Below are the formation energy, band gap, mean nearest-neighbour distance and effective electron mass of 16 crystals that contain lead, all computed with PBE+D3(BJ) using VASP.

```
crystal            structure  formation energy (eV/atom)  band gap (eV)  mean nearest-neighbour distance (Å)  electron mass (mₑ)
K4PbTeC                  R3m                       0.074            0.9                                2.949                1.57
GePbCl6                 P312                      -0.989            2.1                                2.402                1.35
MgPbI2Br2               Pmm2                      -1.121            2.3                                2.794                0.98
Mg3PbO4                 I4mm                      -1.999            2.6                                2.035                0.88
Ca2SnPbF8               P4mm                      -3.021            3.4                                2.267                0.66
Ba2SnPbCl8              P4mm                      -1.895            3.1                                2.848                0.60
CdPb3O4                 P4mm                      -1.033            1.4                                2.309                0.50
TiPbN2                  P3m1                      -0.489            0.4                                2.015                0.47
ZnPb3O4                 P4mm                      -1.107            1.6                                2.226                0.45
SnPbP2                   R3m                       0.127            0.5                                2.561                0.39
ZrPbN2                  P3m1                      -0.592            0.9                                2.133                0.38
SiPbAsP                  R3m                       0.091            0.4                                2.374                0.32
MgZn2PbTe4             P-4m2                      -0.369            0.8                                2.735                0.24
MgPbSeS                 P3m1                      -0.792            0.4                                2.602                0.23
CsPbI3      cubic perovskite                      -1.259            1.3                                3.410                0.16
PbBi4Te7               P-3m1                      -0.256            0.3                                3.121                0.11
```

Ca2SnPbF8 tops the table in band gap with 3.4 eV, while PbBi4Te7 is at the bottom with 0.3 eV. In most cases, a crystal with a higher formation energy has a smaller band gap. Not all crystals follow this. K4PbTeC has a higher formation energy than MgPbSeS (0.074 eV/atom against -0.792 eV/atom) but a larger band gap (0.9 eV against 0.4 eV). The band gap averages 2.3 eV among the 3 crystals that contain tin and 1.2 eV among the rest.

Some of these crystals exist only on paper, and calculations like these cannot tell whether all of them can be made.